Crystals that contain mercury and their minimum optical phonon frequency, density and volume per atom

For 16 crystals that contain mercury, the table gives minimum optical phonon frequency, density and volume per atom. The values come from LDA calculations run in SIESTA. Unlike the other columns, the mean atomic mass needs no calculation beyond the formula.

```
crystal        structure  min. optical phonon at Γ (cm⁻¹)  density (g/cm³)  mean atomic mass (u)  volume per atom (Å³)
HgTe            wurtzite                               17            7.910                164.09                 34.45
HgCdTe2             P3m1                               22            7.039                142.05                 33.51
HgZnTe2            P-4m2                               26            7.050                130.29                 30.69
HgTe              P6_422                              -36            8.979                164.09                 30.35
Ag2HgSiTe4         I-42m                               22            6.723                119.35                 29.48
ZnHgTeSe            Pmm2                               27            6.954                118.14                 28.21
Hg6TeS5             P31m                               20            7.880                124.29                 26.19
Cd2HgSeS2           P3m1                               13            6.206                 94.75                 25.35
ZnHgSe2              R3m                               24            6.990                105.98                 25.18
ZnHgS2             P-6m2                             -170            6.349                 82.52                 21.58
Mg2HgAsP            P3m1                               95            5.849                 71.02                 20.16
Cu2HgGeS4          I-42m                               45            5.702                 66.07                 19.24
Al2HgS4           spinel                               67            4.769                 54.68                 19.04
AgHgN              P-6m2                               49           10.050                107.49                 17.76
Cd3HgO4            Pm-3m                               74            9.717                 75.23                 12.86
LiHgN       half-Heusler                              218            9.644                 73.85                 12.71
```

Crystals with a larger volume per atom mostly have a lower minimum optical phonon frequency. The trend does not hold for HgZnTe2 and ZnHgS2. Although the volume per atom of HgZnTe2 is larger (30.69 Å³ versus 21.58 Å³), its minimum optical phonon frequency is higher (26 cm⁻¹ versus -170 cm⁻¹). The highest minimum optical phonon frequency in the table belongs to LiHgN, at 218 cm⁻¹, and the lowest to ZnHgS2, at -170 cm⁻¹. A negative phonon frequency in this table marks an imaginary mode, and such a mode shows that the structure is not stable in this form.